The table lists the density, volume per atom and static permittivity of 8 crystals of three elements, as calculated at the PBE+D3(BJ) level with VASP.

```
crystal   structure  density (g/cm³)  volume per atom (Å³)  static relative permittivity
LiH2N           I-4            1.282                  7.44                             6
MgH2O2        P-3m1            2.457                  7.88                             8
CrMoO6           Pm            3.420                 14.81                             7
SbAsO4       P2_1/m            4.830                 14.94                            19
Be2PI          P3m1            3.715                 19.65                             9
MgCdCl4        P2/m            3.261                 23.64                             6
Ca2BrCl3       P3m1            2.586                 28.51                             5
CdGeBr6          R3            4.667                 29.55                             9
```

The static permittivity ranges from 5 for Ca2BrCl3 to 19 for SbAsO4. The density and the static permittivity are found to rise together in most cases.

Not every pair fits. For MgCdCl4 the density is 3.261 g/cm³ and the static permittivity is 6. For MgH2O2 they are 2.457 g/cm³ and 8. The static permittivity of MgCdCl4 is lower, although its density is higher. The 3 crystals that contain oxygen have a mean static permittivity of 11, while the mean for the others is 7.